Calculated Poisson's ratio and c-axis product of resistivity and mean free path of crystals of space group P4/nmm

We calculated the Poisson's ratio and c-axis product of resistivity and mean free path of 6 crystals of space group P4/nmm using PBEsol as implemented in Quantum ESPRESSO. The table below collects the values.

```
crystal	Poisson's ratio	c-axis product of resistivity and mean free path (×10⁻¹⁶ Ω m²)
TiVAs	0.2599	21.95
TiVC	0.2628	10.87
TiVN	0.2635	17.62
TiCu	0.2983	13.86
ZrAg	0.3082	15.46
TiAu	0.3082	25.93
```

Knowing the c-axis product of resistivity and mean free path of a crystal here said little about its Poisson's ratio. Averaged over the 3 crystals that contain vanadium, the Poisson's ratio came to 0.2621. For the others it was 0.3049.